Calculated values of lattice parameter a, Poisson's ratio and maximum zone-centre phonon frequency without LO shift for crystals with the cubic Laves structure

Using VASP with PBE, I obtained the lattice parameter a, Poisson's ratio and maximum zone-centre phonon frequency without LO shift of 15 crystals with the cubic Laves structure, listed in the table below.

\begin{tabular}{lrrr}
\hline
crystal & a (Å) & Poisson's ratio & max. phonon at Γ, no LO shift (cm⁻¹) \\
\hline
KPb2 & 9.615 & 0.365 & 96.37 \\
LaAl2 & 8.145 & 0.217 & 312.69 \\
YAl2 & 7.874 & 0.201 & 382.32 \\
LuAl2 & 7.758 & 0.203 & 410.01 \\
CaPd2 & 7.741 & 0.323 & 239.04 \\
CaPt2 & 7.712 & 0.308 & 212.35 \\
InPt2 & 7.634 & 0.407 & 228.64 \\
MgW2 & 7.600 & 0.329 & 227.10 \\
ScAl2 & 7.587 & 0.190 & 459.72 \\
HfAl2 & 7.469 & 0.189 & 486.34 \\
LiPt2 & 7.433 & 0.280 & 264.48 \\
ZrZn2 & 7.401 & 0.283 & 265.86 \\
HfZn2 & 7.347 & 0.281 & 276.49 \\
NbZn2 & 7.138 & 0.250 & 322.32 \\
V2W & 6.987 & 0.320 & 452.46 \\
\hline
\end{tabular}

Of the crystals in the table, InPt2 has the highest Poisson's ratio (0.407) and HfAl2 the lowest (0.189). In general, the Poisson's ratio is lower where the maximum zone-centre phonon frequency without LO shift is higher, though not in every case.

The tendency does not hold for V2W and LaAl2. The maximum zone-centre phonon frequency without LO shift of V2W is higher (452.46 cm⁻¹, against 312.69 cm⁻¹ for LaAl2). Its Poisson's ratio is higher (0.320, against 0.217). ScAl2 and V2W have nearly the same maximum zone-centre phonon frequency without LO shift (459.72 cm⁻¹ and 452.46 cm⁻¹), but clearly different Poisson's ratios (0.190 and 0.320).